The density of states near the Fermi level and mean nearest-neighbour distance of crystals that contain silicon from calculation

Calculated values of density of states near the Fermi level and mean nearest-neighbour distance for 12 crystals that contain silicon are collected in the table. All calculations used vdW-DF-C09 and were run in SIESTA.

| crystal | DOS within 0.2 eV of the Fermi level (states/eV per atom) | mean nearest-neighbour distance (Å) |
|---|---|---|
| Co2NiPtSi4 (Pm) | 0.315 | 2.30 |
| Ni2SiGe (Pmn2_1) | 0.295 | 2.31 |
| NiPtSi (P3m1) | 0.430 | 2.34 |
| NiSi (P2_13) | 0.331 | 2.36 |
| PtIr2RuSi4 (Pm) | 0.339 | 2.42 |
| Pt2SiGe (Pmn2_1) | 0.236 | 2.49 |
| CaSi2 (I4_1/amd) | 0.264 | 2.56 |
| PdSi (P2_13) | 0.299 | 2.59 |
| HfWSi (Ima2) | 0.520 | 2.60 |
| CaAl2Si2 (P-3m1) | 0.138 | 2.61 |
| SrAl2Si2 (P-3m1) | 0.141 | 2.66 |
| Nb3Si (Cu3Au type) | 1.023 | 2.86 |

The density of states near the Fermi level and the mean nearest-neighbour distance show no clear relation in this table. Nb3Si has the largest mean nearest-neighbour distance in the table, at 2.86 Å, and Co2NiPtSi4 the smallest, at 2.30 Å.